This page gives calculated mean nearest-neighbour distance and density of states near the Fermi level for 8 crystals of two elements. The calculations were done in VASP at the AM05 level.

```
crystal	structure	mean nearest-neighbour distance (Å)	DOS within 0.2 eV of the Fermi level (states/eV per atom)
NiS	NiAs type	2.337	0.620
Pt2Si	P-62m	2.422	0.190
AlGa4	P4/nbm	2.635	0.396
TiSi2	fluorite	2.539	1.065
LaZn2	Imma	2.761	0.808
PtRu	CsCl type	2.652	1.404
Ag3Sb	Pmm2	2.902	0.277
YPd3	Cu3Au type	2.868	0.586
```

The density of states near the Fermi level and the mean nearest-neighbour distance show no obvious trend against each other in this set.